**Results for point defects in crystals that contain hafnium: outward shift of the neighbours and defect formation energy**

The table below lists the outward shift of the neighbours and defect formation energy of 16 point defects in crystals that contain hafnium, as calculated with SevenNet-l3i5 in SevenNet 0.13.0.

| crystal | crystal structure | defect | mean outward shift of neighbours (Å) | defect formation energy (eV) |
|---|---|---|---|---|
| ZrHf2TaO8 | Amm2 | O vacancy (site 2 of 6), cell of 23 atoms | -0.32 | 4.19 |
| ZrHfTi2O8 | I-4 | O vacancy (site 1 of 2), cell of 23 atoms | -0.09 | 5.55 |
| Hf2TiNbN4 | Pmmm | Ti-on-Nb antisite, cell of 32 atoms | -0.08 | -1.43 |
| Hf2TiSnO8 | Immm | Ti-on-Hf antisite, cell of 24 atoms | -0.07 | 1.74 |
| ZrHf3O8 | I-42m | O vacancy (4-fold site), cell of 23 atoms | -0.04 | 6.29 |
| HfPtSi | Pnma | Pt vacancy, cell of 23 atoms | -0.04 | 2.53 |
| HfTiSi4 | F222 | Ti vacancy, cell of 35 atoms | -0.04 | 3.56 |
| Ba2ZrHfO6 | P4/mmm | Hf-on-Ba antisite, cell of 30 atoms | -0.03 | 4.27 |
| HfPd2 | I4/mmm | Pd vacancy, +2.4% biaxial strain in the (001) plane, cell of 26 atoms | -0.01 | 1.85 |
| Hf5TaCN5 | P3m1 | N vacancy (site 3 of 5), cell of 35 atoms | 0.00 | 3.47 |
| ZrHfN2 | P-6m2 | Zr-on-Hf antisite, −1.2% biaxial strain in the (0001) plane, cell of 36 atoms | 0.03 | 0.31 |
| HfMoN2 | P-6m2 | Hf-on-Mo antisite, cell of 36 atoms | 0.03 | -3.01 |
| ZrHfSe4 | – | Hf vacancy, sheet, cell of 35 atoms | 0.07 | 6.70 |
| Hf2AsP | P6_3/mmc | As-on-P antisite, cell of 32 atoms | 0.08 | 0.74 |
| HfTiN | Cmmm | Ti vacancy, cell of 23 atoms | 0.13 | 2.54 |
| Zr3HfO8 | I-42m | Zr vacancy (8-fold site), cell of 23 atoms | 0.20 | 15.58 |

The values for defect formation energy and outward shift of the neighbours appear unrelated in this table.